**Volume per atom, shear modulus, elastic constant C11 and Debye temperature of crystals that contain arsenic**

For 15 crystals that contain arsenic, the table gives the volume per atom, shear modulus, elastic constant C11 and Debye temperature. These are calculated values, obtained with LDA in CP2K.

```json
[
  {"crystal": "ZrCoAs (half-Heusler)", "volume per atom (Å³)": 15.632, "shear modulus (GPa)": 93, "C11 (GPa)": 315, "elastic Debye temperature (K)": 453.7},
  {"crystal": "Al7AsP6 (R3m)", "volume per atom (Å³)": 20.321, "shear modulus (GPa)": 48, "C11 (GPa)": 160, "elastic Debye temperature (K)": 521.0},
  {"crystal": "Al4AsP3 (P3m1)", "volume per atom (Å³)": 20.566, "shear modulus (GPa)": 46, "C11 (GPa)": 153, "elastic Debye temperature (K)": 491.3},
  {"crystal": "ZnAl2SiAs4 (I-42m)", "volume per atom (Å³)": 21.590, "shear modulus (GPa)": 45, "C11 (GPa)": 118, "elastic Debye temperature (K)": 382.5},
  {"crystal": "Al2InAsP2 (I-4m2)", "volume per atom (Å³)": 22.295, "shear modulus (GPa)": 41, "C11 (GPa)": 142, "elastic Debye temperature (K)": 388.9},
  {"crystal": "Ga4SbAs3 (P-43m)", "volume per atom (Å³)": 23.582, "shear modulus (GPa)": 40, "C11 (GPa)": 105, "elastic Debye temperature (K)": 311.4},
  {"crystal": "Al3GaSbAs3 (R3m)", "volume per atom (Å³)": 23.755, "shear modulus (GPa)": 40, "C11 (GPa)": 128, "elastic Debye temperature (K)": 347.9},
  {"crystal": "AlIn2AsP2 (P3m1)", "volume per atom (Å³)": 24.029, "shear modulus (GPa)": 36, "C11 (GPa)": 125, "elastic Debye temperature (K)": 323.2},
  {"crystal": "Al4Sb3As (R3m)", "volume per atom (Å³)": 26.840, "shear modulus (GPa)": 34, "C11 (GPa)": 110, "elastic Debye temperature (K)": 313.3},
  {"crystal": "Al3BiSbAs (P3m1)", "volume per atom (Å³)": 27.054, "shear modulus (GPa)": 32, "C11 (GPa)": 104, "elastic Debye temperature (K)": 279.4},
  {"crystal": "In3As2P (I-4m2)", "volume per atom (Å³)": 26.706, "shear modulus (GPa)": 30, "C11 (GPa)": 108, "elastic Debye temperature (K)": 259.0},
  {"crystal": "Ca3AsBr3 (Pm-3m)", "volume per atom (Å³)": 27.867, "shear modulus (GPa)": 27, "C11 (GPa)": 101, "elastic Debye temperature (K)": 294.5},
  {"crystal": "In4SbAs3 (P-43m)", "volume per atom (Å³)": 29.119, "shear modulus (GPa)": 26, "C11 (GPa)": 78, "elastic Debye temperature (K)": 229.3},
  {"crystal": "Na3AsS4 (I-43m)", "volume per atom (Å³)": 20.256, "shear modulus (GPa)": 12, "C11 (GPa)": 57, "elastic Debye temperature (K)": 256.1},
  {"crystal": "AsI3 (P-31m)", "volume per atom (Å³)": 35.610, "shear modulus (GPa)": 6, "C11 (GPa)": 39, "elastic Debye temperature (K)": 111.8}
]
```

The elastic constant C11 is highest for ZrCoAs, at 315 GPa, and lowest for AsI3, at 39 GPa. In most of the table, the elastic constant C11 grows with the Debye temperature, so that a higher Debye temperature tends to come with a higher elastic constant C11. Ca3AsBr3 and In3As2P go against this. Although Ca3AsBr3 has the higher Debye temperature of the two (294.5 K and 259.0 K), its elastic constant C11 of 101 GPa is lower than the 108 GPa of In3As2P.